**Maximum gap near the Fermi level, change in volume per atom and distance to the site's neighbours of point defects in crystals that contain oxygen**

For each of 16 point defects in crystals that contain oxygen, the following table gives the maximum gap near the Fermi level, change in volume per atom and distance to the site's neighbours as calculated with r2SCAN in the unnamed plane-wave code.

| crystal | crystal structure | defect | max. gap near the Fermi level (eV) | change in volume (%) | mean distance to neighbours (Å) |
|---|---|---|---|---|---|
| GaAgO2 | R-3m | 14.3% Hg | 0.51 | 1.44 | 2.2334 |
| LuVO4 | I4_1/a | 12.5% Se | 1.44 | 15.40 | 2.2686 |
| MgZn2O3 | Cm | 25% In | 1.15 | 7.14 | 2.1465 |
| K2Al2Sb2O7 | P-3m1 | Si-doped, cell of 26 atoms | 2.05 | −1.49 | 1.6506 |
| NbGaO4 | C2/m | Sn-doped, cell of 36 atoms | 3.73 | 2.09 | 2.0512 |
| TiNiO3 | R-3 | Nb-doped, cell of 40 atoms | 2.03 | 1.20 | 2.0100 |
| MnHO2 | P2_1/c | F-doped, cell of 32 atoms | 0.68 | 1.78 | 1.6457 |
| CaWO4 | I4_1/a | 25% Ba | 4.73 | 7.29 | 2.6488 |
| In2O3 | R-3c | 6.25% Cu | 1.34 | −1.56 | 2.0625 |
| ScGa2InO6 | R3 | Al-doped, cell of 40 atoms | 3.49 | −1.85 | 1.9761 |
| TaInO4 | P2/c | 25% Zn | 4.22 | −1.48 | 2.1183 |
| SnSiO4 | C222_1 | Ga-doped, cell of 24 atoms | 3.61 | −1.03 | 1.8237 |
| MgSnO3 | R-3 | Sb-doped, cell of 40 atoms | 1.78 | 3.64 | 2.2705 |
| LaCO | C2/m | Ti-doped, cell of 24 atoms | 2.57 | −6.73 | 1.9828 |
| Y2O3 | P-3m1 | P-doped, cell of 45 atoms | 2.55 | 3.08 | 2.7265 |
| MgZnO2 | Cm | La-doped, cell of 32 atoms | 2.33 | 5.19 | 2.2614 |

At the upper end of the range of distance to the site's neighbours lies P-doped Y2O3 with 2.7265 Å, and at the lower end F-doped MnHO2 with 1.6457 Å. There is a general tendency for the distance to the site's neighbours to be larger where the change in volume per atom is larger.

This does not hold for F-doped MnHO2 compared with In2O3 with 6.25% Cu. With a larger change in volume per atom, 1.78 % versus −1.56 %, F-doped MnHO2 nonetheless has a smaller distance to the site's neighbours, 1.6457 Å versus 2.0625 Å. A further counterexample is given by LuVO4 with 12.5% Se relative to P-doped Y2O3. Here the larger change in volume per atom belongs to LuVO4 with 12.5% Se (15.40 % vs. 3.08 %), and yet LuVO4 with 12.5% Se has a smaller distance to the site's neighbours, 2.2686 Å as opposed to 2.7265 Å. A similar change in volume per atom does not guarantee a similar distance to the site's neighbours: Si-doped K2Al2Sb2O7 and TaInO4 with 25% Zn have −1.49 % and −1.48 %, respectively, but 1.6506 Å and 2.1183 Å.